Calculated formation energy, band gap, volume per atom and density for crystals that contain boron

The formation energy, band gap, volume per atom and density given below were computed for 10 crystals that contain boron at the LDA level, with CP2K used for all runs.

```
crystal           formation energy (eV/atom)  band gap (eV)  volume per atom (Å³)  density (g/cm³)
Al2GaB3N6 (P3m1)                     -1.1640           3.45                  8.12             4.09
Ga3BP4 (R3m)                         -0.2546           0.77                 17.59             4.06
GaBP2 (P3m1)                         -0.1720           0.25                 15.30             3.87
AlGa2BAs4 (R3m)                      -0.1454           0.23                 19.98             4.96
GaIn4BP6 (Cm)                        -0.1157           0.42                 21.41             4.69
AlBAs2 (P3m1)                        -0.0108           0.25                 17.62             4.42
InB3As2N2 (P3m1)                      0.0077           0.00                 11.97             5.64
B4SbN3 (Pmm2)                         0.0079           0.00                 12.99             3.31
Al2GaBSb4 (Pmm2)                      0.0769           0.26                 25.29             5.10
Ni6BC2 (P-62m)                        0.0970           0.00                  8.25             8.65
```

Band gap and formation energy run roughly against each other: the crystals with a larger band gap mostly have a lower formation energy. An exception is found for Al2GaBSb4 and AlGa2BAs4: Al2GaBSb4 has the larger band gap of the two (0.26 eV against 0.23 eV), yet its formation energy is higher (0.0769 eV/atom against -0.1454 eV/atom).

Measured volumes are usually slightly larger than those from LDA, and measured densities correspondingly slightly lower.